The table lists 12 films that contain silver together with their surface energy and mean nearest-neighbour distance. All values were calculated with PET-OMAD-S in UPET.

```
crystal         crystal structure    film  surface energy (J/m²)  mean nearest-neighbour distance (Å)
AgAu3(111)             Cu3Au type   9.4 Å                  0.976                                 2.87
InAg2IN2(100)               I-4m2   8.5 Å                  0.559                                 2.27
AgAu6(001)                   C2/m   6.4 Å                  1.220                                 2.74
AgGaS2(110)                 I-42d   8.2 Å                  0.403                                 2.29
CuAgS(010)                   Pnma   7.9 Å                  0.327                                 2.27
LaAgSO(100)                P4/nmm   4.0 Å                  0.458                                 2.38
NaAg2SbS4(100)              I-42m  12.1 Å                  0.307                                 2.43
ScAgS2(11-20)                 R3m   7.4 Å                  0.566                                 2.43
LiAg2(0001)                 P-3m1  20.5 Å                  0.732                                 2.74
InCuAg2(11-20)               P3m1   7.4 Å                  0.713                                 2.63
Ti2CuAg(110)                 P4mm   6.7 Å                  1.853                                 2.60
AlCu2Ag2(110)                I4mm   4.2 Å                  1.231                                 2.51
```

Next we compare the mean nearest-neighbour distance with the surface energy. Crystals with a larger mean nearest-neighbour distance mostly have a higher surface energy as well. An example against the trend is NaAg2SbS4(100) compared with InAg2IN2(100). With 2.43 Å against 2.27 Å, NaAg2SbS4(100) has the larger mean nearest-neighbour distance. Its surface energy, however, is lower: 0.307 J/m² against 0.559 J/m².